## Computed density of states near the Fermi level, net spin moment per atom and degree of spin polarisation near the Fermi level in crystals that contain cadmium

Calculations with PBE, performed in VASP 6.6.1, provide the density of states near the Fermi level, net spin moment per atom and degree of spin polarisation near the Fermi level of the 13 crystals that contain cadmium gathered in the following table.

```
crystal      structure  DOS within 0.2 eV of the Fermi level (states/eV per atom)  net moment per atom (μB)  degree of spin polarisation (%)
CrCd2O4         I4/mmm                                                      0.326                      0.28                               88
CdCu2SnO4         P4mm                                                      0.289                      0.04                                9
ZnCd2CuO4         P3m1                                                      0.465                      0.08                               56
MnCdPI            P3m1                                                      0.497                      1.00                               21
Mn2CdFe4Ge        R-3m                                                      1.409                      1.38                                7
CdCu2SnO4        P-3m1                                                      0.452                      0.08                               44
Mn2CdSb          P-6m2                                                      0.850                      1.80                               39
CdNiS2             R3m                                                      0.697                      0.30                               32
CdCu2SiO4        P-3m1                                                      0.371                      0.06                               38
Cd3CuO4           C2/m                                                      0.254                      0.13                               87
CdCo3N           Pm-3m                                                      0.890                      0.64                               54
MnCd2Rh        Heusler                                                      0.657                      0.92                               29
Cd2Co3Ni3C2       P4mm                                                      0.778                      0.10                               12
```

- A larger net spin moment per atom generally goes along with a higher density of states near the Fermi level in this set.
- Not every pair follows this pattern. Although CrCd2O4 has a larger net spin moment per atom than ZnCd2CuO4, 0.28 μB versus 0.08 μB, its density of states near the Fermi level of 0.326 states/eV per atom is lower than that of ZnCd2CuO4, which is 0.465 states/eV per atom.
- Averaged over the 4 crystals that contain manganese, the net spin moment per atom is 1.27 μB, while the remaining crystals average 0.19 μB.